We calculated the minimum direct gap, effective hole mass and effective electron mass of 6 crystals of four elements. The method was RPBE+D3. The program was GPAW 26.7.0. The results are collected in the table below. Keep in mind how the structures were prepared. They were relaxed earlier with PBE+D3(BJ). The mean atomic mass is not a calculated result. It follows directly from the chemical formula.

```
crystal      structure  minimum direct gap (eV)  hole mass (mₑ)  electron mass (mₑ)  mean atomic mass (u)
Ga2In2TeSe3       P3m1                     0.35             0.1               0.082                  91.7
Ga4In4Se5S3       P3m1                     0.69             0.3               0.136                  76.8
AlBAsN           P-6m2                     0.62             0.2               0.156                  31.7
GaBAsN           P-6m2                     0.67             0.2               0.172                  42.4
BiSbI3Cl3           P3                     2.26             1.9               0.515                 102.2
GaSbI3Cl3           P3                     1.96             1.1               0.825                  84.8
```

Let us start with the effective hole mass. BiSbI3Cl3 has the largest effective hole mass in the table, at 1.9 mₑ. Ga2In2TeSe3 has the smallest, at 0.1 mₑ. A pattern appears when we sort by minimum direct gap. As the minimum direct gap becomes larger, the effective hole mass mostly becomes larger. Some crystals may break the pattern.